**Crystals of space group I-4: calculated band gaps**

This table collects PBEsol results for the band gaps of 13 crystals of space group I-4. I performed the calculations with GPAW 26.7.0. All structures were relaxed with r2SCAN prior to the calculations reported here. Note on the mass column: these values follow from the formulas and were not computed.

```
crystal      band gap (eV)  mean atomic mass (u)
InPS4                  2.3                 45.67
InTlTeS4               1.0                 82.15
MgZnAlCuTe4            1.2                 86.33
BeAg2PbSe4             0.0                 93.48
NaLaZrHfO6             3.8                 52.76
ZnCu2PbSe4             0.0                 89.44
AlPO4                  6.2                 20.33
Be2SiSnP4              0.9                 36.09
LiSiBO4                6.6                 15.69
TlFeAg2S4              0.0                 75.53
ZnCuAgSnSe4            0.0                 83.92
HfSnS4                 1.4                 70.91
BeCdSnPbAs4            0.0                 93.38
```

Crystals with a larger band gap tend to have a lower mean atomic mass. An exception: MgZnAlCuTe4 has a larger band gap than TlFeAg2S4 (1.2 eV against 0.0 eV), yet its mean atomic mass of 86.33 u is higher than the 75.53 u of TlFeAg2S4. Among the crystals, 3 contain oxygen. Their mean band gap is 5.5 eV, compared with 0.7 eV for the others. With PBEsol, calculated band gaps generally come out below the measured ones.